Using PBEsol in the unnamed plane-wave code, we obtained the maximum gap near the Fermi level, distance to the site's neighbours and change in volume per atom of 12 phosphorus-doped crystals that contain carbon. The table shows them.

```
crystal  crystal structure                                                              defect  max. gap near the Fermi level (eV)  mean distance to neighbours (Å)  change in volume (%)
Si4SnC5                R3m                                           P-doped, cell of 40 atoms                                 1.0                           1.8485                  -0.6
CsCuC2            P4_2/mmc                                           P-doped, cell of 32 atoms                                 1.2                           1.6281                   0.6
AgBC4N4              P-43m                                           P-doped, cell of 40 atoms                                 3.5                           1.5456                   2.1
LaCO                  C2/m                                           P-doped, cell of 24 atoms                                 1.4                           1.6242                   2.2
BC2N                P222_1  P-doped, −0.8% biaxial strain in the (010) plane, cell of 32 atoms                                 1.3                           1.7509                   2.2
SiC                 P6_3mc                                           P-doped, cell of 48 atoms                                 1.0                           2.1584                   2.5
CuBC4N4              P-43m                                           P-doped, cell of 40 atoms                                 2.8                           1.5445                   2.6
HfSiC2                P3m1                                           P-doped, cell of 36 atoms                                 1.0                           2.4101                   2.9
Ge2SnC3                 Cc                                           P-doped, cell of 36 atoms                                 1.2                           2.3354                   3.0
K2PtC2               P-3m1                                           P-doped, cell of 30 atoms                                 0.6                           1.5939                   3.9
KCSN                  Pbcm                                           P-doped, cell of 32 atoms                                 2.7                           1.5970                   4.2
KSrCO3F              P-6m2                                           P-doped, cell of 42 atoms                                 2.3                           1.7637                   4.3
```

- We find no clear link between change in volume per atom and maximum gap near the Fermi level in these crystals.
- The change in volume per atom ranges from -0.6 % for P-doped Si4SnC5 to 4.3 % for P-doped KSrCO3F.
- On average, the change in volume per atom is 4.1 % for the 3 crystals that contain potassium. For the rest, it is 1.9 %.